The table below lists the longitudinal speed of sound, volume per atom and elastic constant C44 of 13 crystals that contain tin, calculated with SevenNet-l3i5 in SevenNet.

```
crystal,longitudinal speed of sound (km/s),volume per atom (Å³),C44 (GPa)
SnSe (rock salt),3.600,27.83,12.0
SiGe2Sn3 (P3m1),3.890,28.79,14.8
SnSe2 (Fd-3m),2.907,28.47,15.7
ZrHf2SnS8 (R3m),4.185,21.07,26.4
NiCu2AuSn4 (P3m1),3.474,19.74,26.6
ZrSnO3 (R3m),5.400,15.34,30.9
Sn3N4 (P6_3/m),5.216,17.38,31.5
InNi3Sn2 (P6/mmm),4.339,17.56,33.5
NiPt2Sn (P4/mmm),4.063,15.67,52.5
Hf3Mo3Sn2 (R32),4.217,18.91,60.3
Ni9Sn2Sb (I4/mmm),5.005,12.96,70.5
Sr3Zr2SnO9 (P4/mmm),7.010,14.51,70.9
ZrSi2SnO8 (I-4m2),7.953,11.18,80.8
```

The volume per atom ranges from 11.18 Å³ for ZrSi2SnO8 to 28.79 Å³ for SiGe2Sn3. On the whole, a larger volume per atom is accompanied by a lower elastic constant C44. Hf3Mo3Sn2 and ZrSnO3 go against this tendency. Hf3Mo3Sn2 has the larger volume per atom of the two (18.91 Å³ against 15.34 Å³). Yet its elastic constant C44 is higher: 60.3 GPa against 30.9 GPa. The mean volume per atom is 13.68 Å³ for the 3 entries that contain oxygen and 20.84 Å³ for all other entries.